# Table of density of states near the Fermi level and outward shift of the neighbours for point defects in crystals that contain rhenium

The table below lists density of states near the Fermi level and outward shift of the neighbours for 8 point defects in crystals that contain rhenium, calculated with r2SCAN in VASP.

```
crystal   crystal structure                                                       defect  DOS within 0.4 eV of the Fermi level (states/eV per atom)  mean outward shift of neighbours (Å)
IrRe3                I4/mmm                   Re vacancy (site 2 of 2), cell of 31 atoms                                                       0.75                                 −0.03
ReMo3                P4/mmm                  Mo vacancy (next to 8 Mo), cell of 31 atoms                                                       0.77                                 −0.02
AlRe2B2                Cmmm                                 Al vacancy, cell of 24 atoms                                                       0.27                                 −0.01
TiTaRe2             Heusler                          Ti-on-Ta antisite, cell of 32 atoms                                                       0.55                                 −0.01
ReB2               P6_3/mmc                           B-on-Re antisite, cell of 54 atoms                                                       0.20                                  0.02
Re2C               P6_3/mmc                                 Re vacancy, cell of 23 atoms                                                       0.36                                  0.02
Hf9Re4O3           P6_3/mmc  Hf-on-Re antisite (next to 6 Hf and 6 Re), cell of 32 atoms                                                       0.54                                  0.03
Re3MoO12             P4/mmm                    O vacancy (site 5 of 5), cell of 31 atoms                                                       0.25                                  0.10
```

On the whole, the outward shift of the neighbours falls as the density of states near the Fermi level rises: where the density of states near the Fermi level is higher, the outward shift of the neighbours is mostly smaller. For the Hf-on-Re antisite in Hf9Re4O3 and the Al vacancy in AlRe2B2 the order is different: the Hf-on-Re antisite in Hf9Re4O3 has the higher density of states near the Fermi level (0.54 states/eV per atom versus 0.27 states/eV per atom), while its outward shift of the neighbours (0.03 Å) is larger than that of the Al vacancy in AlRe2B2 (−0.01 Å).